## Young's modulus and band gap for crystals of three elements

For each of 7 crystals of three elements, the file records the Young's modulus and band gap as calculated with rSCAN using VASP.

```
crystal,Young's modulus (GPa),band gap (eV)
MgBe2As2 (P-3m1),129,0.8
TiPtGe (half-Heusler),197,1.1
MgCdO2 (P4/mmm),197,1.0
MgBe2P2 (P-3m1),159,1.0
HfPbO3 (cubic perovskite),249,2.9
Pb2TeS (P4/mmm),71,0.3
HfPtGe (half-Heusler),181,1.3
```

In most cases, the entries with a higher Young's modulus are also those with a larger band gap. MgCdO2 and HfPtGe go against this tendency. The Young's modulus of MgCdO2 is higher (197 GPa compared with 181 GPa), but its band gap, at 1.0 eV, is smaller than the 1.3 eV of HfPtGe. The values of Young's modulus span from 71 GPa (Pb2TeS) up to 249 GPa (HfPbO3).